**Exercise: surface energy, electron affinity, minimum direct gap and ionisation energy for a set of films that contain sulfur**

For this exercise, the surface energy, electron affinity, minimum direct gap and ionisation energy of 10 films that contain sulfur were calculated with PBE+D3(BJ), using SIESTA 5.4.2, and collected in the table below.

| crystal | crystal structure | film | surface energy (J/m²) | electron affinity (eV) | minimum direct gap (eV) | ionisation energy (eV) |
|---|---|---|---|---|---|---|
| Li2SO4(001) | P2_1/c | 8.0 Å | 0.48 | 1.277 | 5.89 | 7.13 |
| Ba2SO(11-20) | R-3m | 8.3 Å | 0.73 | 0.517 | 2.62 | 3.08 |
| CdZnS2(11-20) | R3m | 4.0 Å | 0.53 | 3.544 | 2.62 | 6.16 |
| MgCdSeS(11-20) | P3m1 | 12.5 Å | 0.60 | 3.922 | 2.27 | 6.19 |
| Cd2SeS(11-20) | P3m1 | 6.4 Å | 0.50 | 3.944 | 2.01 | 5.96 |
| BaS2(001) | Cmcm | 6.0 Å | 0.48 | 2.600 | 1.97 | 3.68 |
| CdHgS2(11-20) | P3m1 | 6.3 Å | 0.48 | 4.115 | 1.83 | 5.94 |
| ZnHgSeS(11-20) | P3m1 | 8.3 Å | 0.43 | 4.331 | 1.62 | 5.96 |
| CdS(10-10) | wurtzite | 14.3 Å | 0.54 | 4.483 | 1.56 | 6.04 |
| In2CuPS2(100) | I-4m2 | 8.0 Å | 0.75 | 4.398 | 0.36 | 4.71 |

In this table, the surface energy and the ionisation energy showed no clear relation to each other.